# Surface energy, density of states near the Fermi level, mean nearest-neighbour distance and work function of films that contain copper

The table below lists the surface energy, density of states near the Fermi level, mean nearest-neighbour distance and work function of 9 films that contain copper, calculated with PBEsol in the unnamed plane-wave code.

```
crystal             crystal structure    film  surface energy (J/m²)  DOS within 0.2 eV of the Fermi level (states/eV per atom)  mean nearest-neighbour distance (Å)  work function (eV)
TlCu2Te2(100)                  I4/mmm   7.8 Å                  0.371                                                        0.5                               2.6691                4.93
Al4Ni5Cu(110)                  P4/mmm   6.1 Å                  1.816                                                        0.6                               2.4044                4.84
AlCo2Cu(001)                     C2/c   8.3 Å                  1.789                                                        1.0                               2.4079                4.81
CoCu2Ru(11-20)                   P3m1   6.4 Å                  2.453                                                        1.0                               2.4220                4.54
CoCuAg2(010)                     C2/m   4.0 Å                  1.444                                                        0.9                               2.5048                4.42
CoCu2Au3Sn6(10-10)              P-3m1  10.8 Å                  0.871                                                        0.5                               2.6113                4.33
Al4CuIr(100)                     I422   9.0 Å                  1.724                                                        0.4                               2.4702                4.25
AlCuAg(100)                      Imm2   7.6 Å                  1.499                                                        0.3                               2.5493                4.24
TaCo2Cu(11-20)                   P3m1   4.0 Å                  2.176                                                        1.0                               2.3782                4.08
```

On the whole, the mean nearest-neighbour distance tended to be smaller where the density of states near the Fermi level was higher. Comparing TlCu2Te2(100) with AlCuAg(100) gave an exception. TlCu2Te2(100) had a higher density of states near the Fermi level, 0.5 states/eV per atom against 0.3 states/eV per atom, and still a mean nearest-neighbour distance that was larger, 2.6691 Å against 2.5493 Å.

Likewise, CoCu2Ru(11-20) had a higher density of states near the Fermi level than Al4Ni5Cu(110), 1.0 states/eV per atom as opposed to 0.6 states/eV per atom, while the mean nearest-neighbour distance of CoCu2Ru(11-20) was larger than that of Al4Ni5Cu(110), 2.4220 Å as opposed to 2.4044 Å. Averaged over the 5 crystals that contain cobalt, the density of states near the Fermi level was 0.9 states/eV per atom. For the remaining crystals the mean was 0.5 states/eV per atom.